**Calculated transverse speed of sound and density for crystals that contain carbon**

Listed here are 13 crystals that contain carbon, each with its transverse speed of sound and density as calculated in UPET at the PET-MAD-S 1.6 level.

| crystal | structure | transverse speed of sound (km/s) | density (g/cm³) |
|---|---|---|---|
| Hf5CN4 | C2/m | 3.3 | 13.5 |
| ZrTa4C5 | R-3m | 3.4 | 12.7 |
| ZrHf2C2N | I4mm | 3.9 | 10.8 |
| TiTa2NbC4 | P2/m | 4.0 | 10.5 |
| Hf2TiNbC4 | C2/m | 4.3 | 9.8 |
| NbMo3C2N2 | Pm | 4.6 | 8.4 |
| HfTi2CN2 | P3m1 | 4.5 | 8.3 |
| HfTi4CN4 | Imm2 | 4.7 | 7.2 |
| TiVCN | P4/mmm | 5.2 | 5.6 |
| Ti2VC3 | Immm | 5.6 | 5.1 |
| Ti2Al3C4 | P6_3/mmc | 6.1 | 3.8 |
| MgZn2C3N6 | C2/m | 3.3 | 3.6 |
| SiC3N4 | Pm | 7.9 | 3.4 |

As a rule of thumb for this table, a higher density goes along with a lower transverse speed of sound, though not in every case. NbMo3C2N2 and MgZn2C3N6 break the pattern: NbMo3C2N2 has the higher density of the two (8.4 g/cm³ versus 3.6 g/cm³), and still its transverse speed of sound (4.6 km/s) is higher than that of MgZn2C3N6 (3.3 km/s).